Listed below are the band gap and effective hole mass of 10 crystals that contain gallium. All values were calculated with WC using SIESTA. Prior to these calculations, the structures had been relaxed with PBEsol. The calculations do not indicate whether each crystal can be made, and some of those listed exist only on paper.

| crystal | structure | band gap (eV) | hole mass (mₑ) |
|---|---|---|---|
| SrLaGaO4 | I4mm | 3.295 | 2.2 |
| YAlGaBiO6 | R3 | 2.827 | 1.6 |
| GaAlP2 | P3m1 | 1.400 | 0.3 |
| Al3GaIn2P6 | P31m | 1.438 | 0.3 |
| GaAlP2 | P-4m2 | 1.367 | 0.3 |
| Al4GaAs2P3 | R3m | 0.996 | 0.3 |
| GaP | zinc blende | 1.512 | 0.2 |
| Ga3InP4 | P-43m | 1.273 | 0.2 |
| GaIn4P5 | R3m | 0.547 | 0.1 |
| Al2Ga3Sb3As2 | Imm2 | 0.327 | 0.1 |

The effective hole mass mostly increases along with the band gap. An exception is GaP: its band gap is larger than that of GaAlP2 (P-4m2) (1.512 eV against 1.367 eV), yet its effective hole mass is smaller (0.2 mₑ against 0.3 mₑ). Among the crystals listed, the band gap is largest for SrLaGaO4 at 3.295 eV and smallest for Al2Ga3Sb3As2 at 0.327 eV.